For 12 crystals that contain tin, the table gives the formation energies. These are calculated values, obtained with r2SCAN in VASP. Keep in mind that the mean atomic mass is simply worked out from the formula and is not an output of the calculations.

```
crystal              mean atomic mass (u)  formation energy (eV/atom)
Si2GeSnO8 (P1)                         31                      -2.319
Li2Sn5 (P4/mbm)                        87                      -0.169
Li2MgSn (P6_3/mmc)                     39                      -0.360
Ge2Sn2TeSe3 (Cm)                       93                      -0.244
Zn2Cd3Sn3O8 (C2)                       60                      -1.255
HfSiSn2O8 (P2)                         48                      -2.554
MgSn2PbTe4 (Imma)                     122                      -0.472
Ni2AuSn3 (P6_3/mmc)                   112                      -0.208
Ag3Au5Sn8 (C2/m)                      141                      -0.060
Zn2SiSnO6 (R3)                         37                      -2.041
NaFeSn2O6 (C2/c)                       41                      -1.718
Sn2Pb3Se4S (R3m)                      121                      -0.565
```

Looking down the table, you will see that a higher mean atomic mass mostly comes with a higher formation energy, although not in every case. A case that breaks the pattern is Li2Sn5. Its formation energy of -0.169 eV/atom is higher than the -0.472 eV/atom of MgSn2PbTe4, and yet its mean atomic mass, at 87 u, is lower than the 122 u of MgSn2PbTe4. Among these crystals, 3 contain silicon. Their mean formation energy is -2.305 eV/atom, while the rest have a mean formation energy of -0.561 eV/atom. Of all entries, Ag3Au5Sn8 has the highest formation energy (-0.060 eV/atom) and HfSiSn2O8 has the lowest formation energy (-2.554 eV/atom).